## Results: band gap and effective hole mass for crystals of space group R3m

The table below lists the band gap and effective hole mass of 7 crystals of space group R3m, which I calculated with LAK in VASP 6.6.1. The structures were relaxed beforehand with r2SCAN, not with the method used here.

<table>
<tr><th>crystal</th><th>band gap (eV)</th><th>hole mass (mₑ)</th></tr>
<tr><td>YVNi2Sn2</td><td>0.450</td><td>1.1</td></tr>
<tr><td>TiSi4C5</td><td>1.428</td><td>0.8</td></tr>
<tr><td>Sc3AlInN5</td><td>1.505</td><td>0.7</td></tr>
<tr><td>SiC</td><td>2.841</td><td>0.6</td></tr>
<tr><td>Mg2Cd3Te5</td><td>1.773</td><td>0.3</td></tr>
<tr><td>AlGaIn2P4</td><td>1.698</td><td>0.3</td></tr>
<tr><td>AlGa4P5</td><td>2.260</td><td>0.3</td></tr>
</table>

SiC has the largest band gap in the table, 2.841 eV, and YVNi2Sn2 has the smallest band gap, 0.450 eV. Sorting by band gap roughly reverses the order by effective hole mass, since larger band gaps tend to come with smaller effective hole masses. An exception is SiC: its band gap is larger than that of Mg2Cd3Te5 (2.841 eV against 1.773 eV), yet its effective hole mass is larger (0.6 mₑ against 0.3 mₑ).

These are calculated results only. They do not show whether all the crystals can be made, and some have never existed except on paper.